### Computed values for films that contain zirconium: density of states near the Fermi level and work function

Here we turn to 11 films that contain zirconium, whose density of states near the Fermi level and work function were calculated with PBEsol. All calculations were made in VASP 6.6.1, and the table below sets out the results. Before these calculations were made, the structures were relaxed with PBE, a different method.

```
crystal          crystal structure                     film  DOS within 0.2 eV of the Fermi level (states/eV per atom)  work function (eV)
ZrN(001)                 rock salt                   11.5 Å                                                      0.337               2.450
ZrTiC2(001)                      –   9 Å, Ti at the surface                                                      0.155               4.754
ZrHf(11-20)                WC type                    4.8 Å                                                      1.346               3.359
ZrTiN2(110)                 P4/mmm                   11.1 Å                                                      0.420               2.544
Sc2Zr3Hf3(0001)                  –  10 Å, Zr at the surface                                                      1.273               4.173
ZrTiSi2(100)                Pmn2_1                    7.5 Å                                                      0.602               3.791
ZrTi2O(100)                   Cmmm                   11.7 Å                                                      0.993               3.925
ZrMoN2(11-20)                P-6m2                    7.3 Å                                                      0.435               2.883
ZrHfSi2(100)                     –  11 Å, Zr at the surface                                                      0.538               3.669
ZrHfC2(001)                      –   9 Å, Hf at the surface                                                      0.169               4.131
ZrTiSi4(010)                P2_1/m                    3.6 Å                                                      0.517               4.335
```

The density of states near the Fermi level spans a range from 0.155 states/eV per atom for ZrTiC2(001) up to 1.346 states/eV per atom for ZrHf(11-20). One looks in vain here for a clear link between the work function and the density of states near the Fermi level. In work function, Sc2Zr3Hf3(0001) and ZrHfC2(001) are almost alike, at 4.173 eV and 4.131 eV. In density of states near the Fermi level they are not: Sc2Zr3Hf3(0001) has 1.273 states/eV per atom, ZrHfC2(001) has 0.169 states/eV per atom.